# The lattice parameter a, formation energy and lattice parameter b of crystals of space group Imm2 that contain tellurium

The values in the table come from rev-vdW-DF2 calculations in VASP 6.6.1 and give the lattice parameter a, formation energy and lattice parameter b of 6 crystals of space group Imm2 that contain tellurium. The column for mean atomic mass comes from the formula alone and not from the calculations.

<table>
<tr><th>crystal</th><th>a (Å)</th><th>formation energy (eV/atom)</th><th>mean atomic mass (u)</th><th>b (Å)</th></tr>
<tr><td>Zr3WTe8</td><td>3.79</td><td>−0.553</td><td>123.2</td><td>27.85</td></tr>
<tr><td>Hf3WTe8</td><td>3.78</td><td>−0.476</td><td>145.0</td><td>27.79</td></tr>
<tr><td>Pt3WTe8</td><td>3.75</td><td>−0.036</td><td>149.2</td><td>25.40</td></tr>
<tr><td>Ti3WTe8</td><td>3.66</td><td>−0.438</td><td>112.4</td><td>27.37</td></tr>
<tr><td>TaMo3Te8</td><td>3.58</td><td>−0.265</td><td>124.1</td><td>27.67</td></tr>
<tr><td>ReMo3Te8</td><td>3.48</td><td>−0.147</td><td>124.6</td><td>28.40</td></tr>
</table>

Zr3WTe8 has the largest lattice parameter a in the table, 3.79 Å, and ReMo3Te8 has the smallest, 3.48 Å. In most cases, a crystal with a higher formation energy has a smaller lattice parameter a. Compared with TaMo3Te8, Pt3WTe8 has a higher formation energy, −0.036 eV/atom against −0.265 eV/atom, but a lattice parameter a that is larger, 3.75 Å against 3.58 Å. The series Ti3WTe8 3.66 Å, Zr3WTe8 3.79 Å, Hf3WTe8 3.78 Å replaces one element by the next one down its group, but the lattice parameter a does not change in one direction throughout.